We calculated the elastic constant C11 and volume per atom of 7 crystals that contain lithium. The method was AM05. The calculations ran in SIESTA.

| crystal | structure | C11 (GPa) | volume per atom (Å³) |
|---|---|---|---|
| LiAlGe | half-Heusler | 122.84 | 17.89 |
| LiGa | Fd-3m | 71.53 | 14.81 |
| LiInSe | P4/mmm | 51.76 | 25.53 |
| LiH | rock salt | 88.58 | 8.13 |
| LiGa2Pd | Heusler | 101.90 | 14.19 |
| Li2SiN2 | I4/mmm | 52.50 | 14.34 |
| LiAl5S8 | F-43m | 107.49 | 18.01 |

The largest volume per atom in the table belongs to LiInSe, at 25.53 Å³. The smallest belongs to LiH, at 8.13 Å³. In this table the volume per atom and the elastic constant C11 show no clear relation. LiGa2Pd and Li2SiN2 have nearly the same volume per atom: 14.19 Å³ and 14.34 Å³. Their elastic constants C11 differ clearly: 101.90 GPa and 52.50 GPa.